The table lists the formation energy and mean nearest-neighbour distance of 17 crystals of space group P4mm. All values come from calculations with rev-vdW-DF2 in VASP 6.6.1.

```
crystal,formation energy (eV/atom),mean nearest-neighbour distance (Å)
Cd2TeSe,-0.3486,2.932
CuAgSn2,0.0665,2.818
MgSn5Se6,-0.4196,2.813
Al2CuAg,-0.0331,2.682
MgSn5S6,-0.5818,2.670
Mg2Mn2Te2SeS,-0.5967,2.626
CdSnBr2O2,-1.0852,2.468
Fe2TeSe,-0.1397,2.430
MgCuS2,-0.5501,2.385
Au2Rh2SeC,0.6603,2.245
Cd3Sn5O8,-1.1678,2.226
InAuO2,-0.4106,2.213
ZnCdPb2O4,-1.1305,2.195
MgSn5O6,-1.6095,2.178
CaZnSnO3,-1.8110,2.133
ZnCdGeO3,-0.9715,2.111
AlBiO3,-2.3123,1.940
```

The table shows a tendency for the mean nearest-neighbour distance to be larger when the formation energy is higher. Compared with MgSn5Se6, Au2Rh2SeC has a higher formation energy (0.6603 eV/atom against -0.4196 eV/atom) and still a mean nearest-neighbour distance that is smaller (2.245 Å against 2.813 Å). At 2.932 Å, the mean nearest-neighbour distance of Cd2TeSe is the largest in the table. The smallest mean nearest-neighbour distance belongs to AlBiO3, with 1.940 Å.

The calculations leave open whether all of these crystals can be made, and some of them exist only on paper.